## Computed maximum zone-centre phonon frequency without LO shift and volume per atom across crystals that contain zirconium

I run PET-MAD-S 1.6 calculations in UPET for 16 crystals that contain zirconium, and the table shows the resulting maximum zone-centre phonon frequency without LO shift and volume per atom. No calculation goes into the mean atomic mass. The formula fixes it.

```
crystal     structure  max. phonon at Γ, no LO shift (cm⁻¹)  volume per atom (Å³)  mean atomic mass (u)
ZrGa3Ir4        Im-3m                                250.75                15.004                133.66
ZrHf7Si8         Pmmm                                342.42                17.654                 97.83
ZrTa6C7          C2/m                                636.77                11.360                 90.07
Zr4Mo2BN        P-3m1                                575.38                16.539                 72.70
Zr2TaNbSi4       Pmmm                                364.72                17.042                 71.08
Zr8Si7Ge         C2/m                                371.31                18.641                 62.44
Zr3PtS8          R-3m                                335.81                22.886                 60.44
Zr2Mo3N5        P-6m2                                604.16                10.966                 54.03
ZrNbMo2N4        Cmmm                                519.82                10.789                 54.01
ZrHfTi2N4       I-4m2                                546.14                10.811                 52.68
Zr2CN           P-3m1                                673.06                12.538                 52.12
ZrS2         P4_2/nmc                                385.21                21.120                 51.78
ZrNbSi4          Amm2                                445.99                15.733                 49.41
Zr2N2O         P2_1/m                                681.85                12.785                 45.29
ZrTiO4          P-4m2                                682.27                10.615                 33.85
Mg4ZrN4         P-43m                                669.24                13.136                 27.16
```

On the whole, the maximum zone-centre phonon frequency without LO shift falls as the volume per atom rises: where the volume per atom is larger, the maximum zone-centre phonon frequency without LO shift tends to be lower. Compare ZrS2 with ZrGa3Ir4. The volume per atom is 21.120 Å³ for ZrS2 and 15.004 Å³ for ZrGa3Ir4. The maximum zone-centre phonon frequency without LO shift is 385.21 cm⁻¹ and 250.75 cm⁻¹. So ZrS2 has the larger volume per atom and yet the higher maximum zone-centre phonon frequency without LO shift.

The mean maximum zone-centre phonon frequency without LO shift is 609.95 cm⁻¹ among the crystals that contain nitrogen (there are 7) and 423.92 cm⁻¹ among the others. The maximum zone-centre phonon frequency without LO shift ranges from 250.75 cm⁻¹ for ZrGa3Ir4 up to 682.27 cm⁻¹ for ZrTiO4.